### Minimum optical phonon frequency, Debye temperature, Poisson's ratio and mean nearest-neighbour distance for a set of crystals of space group R3m

This table gathers calculated values of minimum optical phonon frequency, Debye temperature, Poisson's ratio and mean nearest-neighbour distance for 12 crystals of space group R3m. The calculations used GFN1-xTB and were run in tblite.

| crystal | min. optical phonon at Γ (cm⁻¹) | elastic Debye temperature (K) | Poisson's ratio | mean nearest-neighbour distance (Å) |
|---|---|---|---|---|
| B5P3N2 | 151 | 1090.5 | 0.23 | 1.75 |
| GaB4N5 | 135 | 1213.5 | 0.20 | 1.58 |
| Ga2AsP | 59 | 321.5 | 0.27 | 2.45 |
| GaAlAs2 | 44 | 297.8 | 0.30 | 2.44 |
| AlGa4As5 | 36 | 286.2 | 0.28 | 2.47 |
| Ga7As3P4 | 34 | 332.4 | 0.27 | 2.45 |
| Si4Ge5Sn | 32 | 327.3 | 0.30 | 2.47 |
| Si2Ge2Sn | 27 | 287.6 | 0.32 | 2.49 |
| Si2Ge5Sn3 | 26 | 252.1 | 0.33 | 2.52 |
| Si4Ge7Sn3 | 24 | 282.2 | 0.31 | 2.49 |
| Ge5Sn4Pb | 20 | 194.0 | 0.35 | 2.60 |
| Al2Ga5SbAs6 | 17 | 240.7 | 0.34 | 2.47 |

The Debye temperature and the Poisson's ratio broadly move in opposite directions: where the Debye temperature is higher, the Poisson's ratio is mostly lower. The trend does not hold for GaAlAs2 and AlGa4As5. Although GaAlAs2 has the higher Debye temperature (297.8 K versus 286.2 K), its Poisson's ratio of 0.30 is higher than the 0.28 of AlGa4As5.

The Poisson's ratio ranges from 0.20 for GaB4N5 to 0.35 for Ge5Sn4Pb. The 5 crystals that contain germanium have a mean Poisson's ratio of 0.32, compared with 0.27 for the rest.